## Crystals that contain hafnium: density of states near the Fermi level and Fermi velocity

The following 9 crystals that contain hafnium were calculated with rSCAN in VASP 6.6.1, and the table reports their density of states near the Fermi level and Fermi velocity. Structural relaxation was carried out beforehand with PBE, and the resulting structures were used without further change. The mean atomic mass is not a calculated result but follows directly from the chemical formula.

```
crystal            DOS within 0.2 eV of the Fermi level (states/eV per atom)  mean atomic mass (u)  mean Fermi velocity (×10⁵ m/s)
Zr2HfAl (Heusler)                                                      1.374                  97.0                            2.54
ScHf2Nb (Pmm2)                                                         0.802                 123.7                            3.27
HfNbCN (P3m1)                                                          0.608                  74.4                            3.02
HfWN2 (P4/mmm)                                                         0.536                  97.6                            6.17
Hf2SN (P4/mmm)                                                         0.498                 100.8                            8.31
HfP (NiAs type)                                                        0.489                 104.7                            4.74
HfVCN (R3m)                                                            0.449                  63.9                            3.99
HfNbCN (R3m)                                                           0.325                  74.4                            6.70
HfN (NiAs type)                                                        0.317                  96.2                            6.33
```

The Fermi velocities range from 2.54 ×10⁵ m/s for Zr2HfAl to 8.31 ×10⁵ m/s for Hf2SN. The densities of states near the Fermi level and Fermi velocities broadly run against each other: where the density of states near the Fermi level is higher, the Fermi velocity is mostly lower.

HfWN2 and HfVCN run counter to this tendency. HfWN2 has the higher density of states near the Fermi level of the two, 0.536 states/eV per atom against 0.449 states/eV per atom, but a higher Fermi velocity, 6.17 ×10⁵ m/s against 3.99 ×10⁵ m/s. The 6 crystals that contain nitrogen have a mean Fermi velocity of 5.75 ×10⁵ m/s, compared with 3.52 ×10⁵ m/s for the others.